## Values of mean nearest-neighbour distance and layer spacing across sheets that contain germanium

The table below holds the mean nearest-neighbour distance and layer spacing of 13 sheets that contain germanium, obtained from LDA calculations performed in SIESTA.

| crystal | form | mean nearest-neighbour distance (Å) | layer spacing (Å) |
|---|---|---|---|
| GeSb2Te4 | 2 layers | 2.9625 | 13.53 |
| ScGeBiTe4 | 2 layers | 2.9328 | 13.57 |
| GeSb2Te3Se | 2 layers | 2.9084 | 13.29 |
| Ge2Bi2Se5 | 2 layers | 2.8240 | 15.88 |
| GeSb2Te2S2 | 2 layers | 2.7860 | 12.66 |
| GeSb2Se4 | 2 layers | 2.7787 | 12.80 |
| ScGe2SbSe5 | 2 layers | 2.7342 | 15.78 |
| GeTeSe | 2 layers | 2.6768 | 6.23 |
| TiGePTe2 | 3 layers | 2.6467 | 9.93 |
| GeSnSe4 | 3 layers | 2.6151 | 5.78 |
| GeSn2Se3S3 | 2 layers | 2.5591 | 5.65 |
| Cr2SiGeTe6 | 2 layers | 2.5519 | 6.65 |
| GeAs | 2 layers | 2.4580 | 6.38 |

- Crystals with a larger layer spacing tend to have a larger mean nearest-neighbour distance as well.
- Ge2Bi2Se5 departs from this trend: its layer spacing of 15.88 Å exceeds the 13.53 Å of GeSb2Te4, yet its mean nearest-neighbour distance of 2.8240 Å is smaller than the 2.9625 Å of GeSb2Te4.
- Likewise, ScGe2SbSe5 combines a larger layer spacing than GeSb2Te3Se (15.78 Å vs. 13.29 Å) with a smaller mean nearest-neighbour distance (2.7342 Å vs. 2.9084 Å).